This table holds c-axis product of resistivity and mean free path and volume per atom for 8 crystals of four elements. The calculations used r2SCAN as implemented in the unnamed code.

| crystal | structure | c-axis product of resistivity and mean free path (×10⁻¹⁶ Ω m²) | volume per atom (Å³) |
|---|---|---|---|
| HfTiNbN3 | I4mm | 88.359 | 10.766 |
| TiAgRuW | P4mm | 50.666 | 15.904 |
| LuNi2B2C | I4/mmm | 9.690 | 10.399 |
| Hf2TiCN2 | P3m1 | 14.286 | 11.238 |
| TiAgIrRu | P3m1 | 12.982 | 15.209 |
| Ti2MoCN2 | I4/mmm | 49.147 | 9.812 |
| InAuPd2Sn | P3m1 | 14.112 | 19.311 |
| TaWMoP3 | R3 | 8.414 | 14.870 |

Knowing the volume per atom of a crystal here does not tell much about its c-axis product of resistivity and mean free path.